## Computed density, mean nearest-neighbour distance and band gap across crystals that contain aluminium

We report the density, mean nearest-neighbour distance and band gap of 15 crystals that contain aluminium. The values were obtained from SOGGA11 calculations in VASP 6.6.1. The calculations do not provide the mean atomic mass. It is obtained from the formula of each crystal.

```json
[
  {"crystal": "BaAl2O4", "structure": "P6_322", "density (g/cm³)": 3.86, "mean nearest-neighbour distance (Å)": 1.93, "band gap (eV)": 5.07, "mean atomic mass (u)": 36.5},
  {"crystal": "Mg2AlAgS4", "structure": "I-4", "density (g/cm³)": 2.86, "mean nearest-neighbour distance (Å)": 2.36, "band gap (eV)": 2.30, "mean atomic mass (u)": 39.0},
  {"crystal": "Mg2AlAgS4", "structure": "I-42m", "density (g/cm³)": 2.87, "mean nearest-neighbour distance (Å)": 2.36, "band gap (eV)": 2.29, "mean atomic mass (u)": 39.0},
  {"crystal": "CaAlPO", "structure": "P6_3mc", "density (g/cm³)": 2.60, "mean nearest-neighbour distance (Å)": 2.06, "band gap (eV)": 2.26, "mean atomic mass (u)": 28.5},
  {"crystal": "Mg2AlAgS4", "structure": "Aem2", "density (g/cm³)": 2.85, "mean nearest-neighbour distance (Å)": 2.35, "band gap (eV)": 1.75, "mean atomic mass (u)": 39.0},
  {"crystal": "InAlN2", "structure": "P-4m2", "density (g/cm³)": 5.51, "mean nearest-neighbour distance (Å)": 1.97, "band gap (eV)": 1.29, "mean atomic mass (u)": 42.5},
  {"crystal": "AlGa3P4", "structure": "Amm2", "density (g/cm³)": 3.67, "mean nearest-neighbour distance (Å)": 2.36, "band gap (eV)": 1.04, "mean atomic mass (u)": 45.0},
  {"crystal": "Ga3AlAs4", "structure": "Amm2", "density (g/cm³)": 4.88, "mean nearest-neighbour distance (Å)": 2.45, "band gap (eV)": 0.88, "mean atomic mass (u)": 67.0},
  {"crystal": "ScAlN2", "structure": "P4/nmm", "density (g/cm³)": 4.16, "mean nearest-neighbour distance (Å)": 2.01, "band gap (eV)": 0.42, "mean atomic mass (u)": 25.0},
  {"crystal": "AlGa3Sb4", "structure": "Amm2", "density (g/cm³)": 5.17, "mean nearest-neighbour distance (Å)": 2.66, "band gap (eV)": 0.40, "mean atomic mass (u)": 90.4},
  {"crystal": "Al2Mo3", "structure": "P4/mbm", "density (g/cm³)": 7.42, "mean nearest-neighbour distance (Å)": 2.54, "band gap (eV)": 0.00, "mean atomic mass (u)": 68.4},
  {"crystal": "Al2RuMo5", "structure": "P-4m2", "density (g/cm³)": 8.82, "mean nearest-neighbour distance (Å)": 2.52, "band gap (eV)": 0.00, "mean atomic mass (u)": 79.3},
  {"crystal": "AlAg2", "structure": "I4/mmm", "density (g/cm³)": 7.75, "mean nearest-neighbour distance (Å)": 2.78, "band gap (eV)": 0.00, "mean atomic mass (u)": 80.9},
  {"crystal": "VAl2Mo5", "structure": "P-4m2", "density (g/cm³)": 8.10, "mean nearest-neighbour distance (Å)": 2.53, "band gap (eV)": 0.00, "mean atomic mass (u)": 73.1},
  {"crystal": "Al2WMo5", "structure": "P-4m2", "density (g/cm³)": 9.79, "mean nearest-neighbour distance (Å)": 2.55, "band gap (eV)": 0.00, "mean atomic mass (u)": 89.7}
]
```

The density mostly decreases as the band gap increases, so a larger band gap usually means a lower density. A departure from this pattern appears for BaAl2O4 and Mg2AlAgS4 (Aem2). The band gap is larger for BaAl2O4 (5.07 eV) than for Mg2AlAgS4 (Aem2) (1.75 eV), yet the density is higher for BaAl2O4 (3.86 g/cm³) than for Mg2AlAgS4 (Aem2) (2.85 g/cm³). InAlN2 and ScAlN2 likewise run against the tendency. With 1.29 eV, InAlN2 has a larger band gap than ScAlN2, which has 0.42 eV. Nevertheless, the density of InAlN2 is higher: 5.51 g/cm³ versus 4.16 g/cm³. A mean band gap of 0.00 eV is found for the 4 crystals that contain molybdenum, while the other crystals average 1.61 eV.